The following 10 crystals of space group P4/mbm were calculated with PBEsol in Quantum ESPRESSO 7.5, and the table reports their density and mean nearest-neighbour distance. Of the quantities listed, the mean atomic mass is the one determined by the formula and not by the calculations.

| crystal | density (g/cm³) | mean atomic mass (u) | mean nearest-neighbour distance (Å) |
|---|---|---|---|
| YB4 | 4.41 | 26 | 1.89 |
| Ti3Si2 | 4.47 | 40 | 2.49 |
| LaB4 | 5.51 | 36 | 1.96 |
| Zr2NbSi2 | 6.36 | 66 | 2.58 |
| LiTaO3 | 6.93 | 47 | 2.05 |
| Sr2TaGaO6 | 7.10 | 52 | 2.09 |
| La2InNi2 | 7.85 | 102 | 2.78 |
| Ca2Au2Pb | 9.35 | 136 | 2.93 |
| CoRe2B2 | 15.38 | 91 | 2.07 |
| OsRe2B2 | 17.89 | 117 | 2.13 |

Of all entries, OsRe2B2 shows the highest density (17.89 g/cm³). At the other end stands YB4, with 4.41 g/cm³. Crystals with a higher density tend to have a higher mean atomic mass as well, although the trend is not without exceptions.

The trend does not hold for LaB4 and Ti3Si2. Although the density of LaB4 is higher (5.51 g/cm³ compared with 4.47 g/cm³), its mean atomic mass of 36 u is lower than the 40 u of Ti3Si2. The atoms of Ti3Si2 occupy more space than those of LaB4 (14.83 Å³ against 10.97 Å³ per atom). This outweighs their greater mass and makes Ti3Si2 the less dense crystal, since density is the mean atomic mass divided by the volume per atom.